### Results for films with (110) faces: electron affinity, band gap and ionisation energy

We calculated electron affinity, band gap and ionisation energy for 7 films with (110) faces with revPBE+D3(BJ) in CP2K, and the results are collected in the table below. The geometries were taken as relaxed with PBE, a different method from the one used for these results.

| crystal | crystal structure | film | electron affinity (eV) | band gap (eV) | ionisation energy (eV) |
|---|---|---|---|---|---|
| Na2Te(110) | antifluorite | 7.8 Å | 2.48 | 1.976 | 4.5 |
| InAs(110) | zinc blende | 8.7 Å | 4.00 | 0.855 | 4.9 |
| SrCa2BiP(110) | – | 9 Å, Bi at the surface | 3.28 | 0.266 | 3.5 |
| Sr3Ca6BiSb2P3(110) | – | 9 Å, Sb at the surface | 3.11 | 0.388 | 3.5 |
| KNaGeF6(110) | F-43m | 8.8 Å | 2.94 | 5.308 | 8.3 |
| Sr3Ca6BiAs2P3(110) | – | 9 Å, As at the surface | 3.10 | 0.234 | 3.3 |
| SnSiO4(110) | C222_1 | 10.5 Å | 6.06 | 2.382 | 8.4 |

In most cases a higher ionisation energy goes along with a larger band gap. Compare InAs(110) with Na2Te(110): InAs(110) has the higher ionisation energy, 4.9 eV against 4.5 eV, and still its band gap is smaller, 0.855 eV against 1.976 eV.